The following values of band gaps for 9 crystals of space group Pmc2_1 that contain oxygen are calculated, not measured. The calculations used r2SCAN as implemented in the unnamed plane-wave code. Structural relaxation was carried out separately, with PBEsol, before these values were calculated. Mean atomic masses are taken from the chemical formula rather than from the calculations.

```
crystal    mean atomic mass (u)  band gap (eV)
ZrVO4                      34.4            0.0
TiVO4                      27.1            0.0
SrSc2NbO6                  36.6            0.0
HfVO4                      48.9            0.0
SrTaNO2                    62.9            1.5
SrSc2TiO6                  32.1            2.6
LaNbO4                     49.3            3.2
SrSc2ZrO6                  36.5            4.1
SrSc2HfO6                  45.2            4.4
```

The 3 crystals that contain vanadium have a mean band gap of 0.0 eV. For the remainder the mean is 2.6 eV. Knowing the band gap of a crystal in this set gives little indication of its mean atomic mass.